The calculations used optB88-vdW in SIESTA and cover 9 crystals of four elements. For each, the table gives the density, effective hole mass and mean nearest-neighbour distance. These calculations do not establish that every crystal considered here can be made. Some are known only on paper.

| crystal | density (g/cm³) | hole mass (mₑ) | mean nearest-neighbour distance (Å) |
|---|---|---|---|
| Na4WMoO8 (F-43m) | 4.3 | 4.2 | 1.97 |
| LaScNb2O8 (Cm) | 5.1 | 3.8 | 1.98 |
| Sc2AsPO8 (I-4m2) | 4.0 | 2.8 | 1.73 |
| BaSc2B2O7 (R32) | 2.8 | 2.6 | 1.63 |
| BaCaTi2O6 (P4mm) | 4.9 | 1.4 | 2.08 |
| Sr3Ti2SnO9 (P4/mmm) | 5.4 | 1.2 | 2.14 |
| LiInH2F2 (R3m) | 3.9 | 0.9 | 1.93 |
| RbPbI2Br (Pmmm) | 4.7 | 0.4 | 3.30 |
| Ga3InSeS3 (P3m1) | 4.2 | 0.3 | 2.47 |

Of all crystals listed, RbPbI2Br has the largest mean nearest-neighbour distance (3.30 Å), while BaSc2B2O7 has the smallest mean nearest-neighbour distance (1.63 Å). Crystals with a larger mean nearest-neighbour distance tend to have a higher density as well. The tendency does not hold for Ga3InSeS3 and LaScNb2O8. Although Ga3InSeS3 has a larger mean nearest-neighbour distance, 2.47 Å compared with 1.98 Å, its density of 4.2 g/cm³ is lower than the 5.1 g/cm³ of LaScNb2O8.